Sheets that contain selenium compared by electron affinity and band gap

The electron affinity and band gap shown here were calculated for 11 sheets that contain selenium with SIESTA 5.4.2 at the PBEsol+D3(BJ) level. Before these calculations, the structures were relaxed with PBE+D3(BJ).

\begin{tabular}{lrrr}
\hline
crystal & form & electron affinity (eV) & band gap (eV) \\
\hline
Sb2Te2Se & 2 layers & 4.37 & 0.401 \\
GaSe & 2 layers & 3.95 & 1.506 \\
GaInSe2 & 2 layers & 4.64 & 1.079 \\
InCuP2Se6 & single layer & 4.38 & 0.589 \\
BiSbTeSe2 & single layer & 4.73 & 0.926 \\
In8Te2Se5S & single layer & 4.30 & 1.575 \\
BiSb3Te4Se2 & single layer & 4.37 & 0.738 \\
InSe & 2 layers & 4.51 & 1.071 \\
SnSeS & 2 layers & 5.33 & 0.841 \\
Sb2Se3 & single layer & 4.38 & 0.830 \\
BiSbTe2Se & single layer & 4.47 & 0.883 \\
\hline
\end{tabular}

The largest electron affinity belongs to SnSeS with 5.33 eV, the smallest electron affinity to GaSe with 3.95 eV. Across these crystals, the electron affinity varies without a clear dependence on the band gap.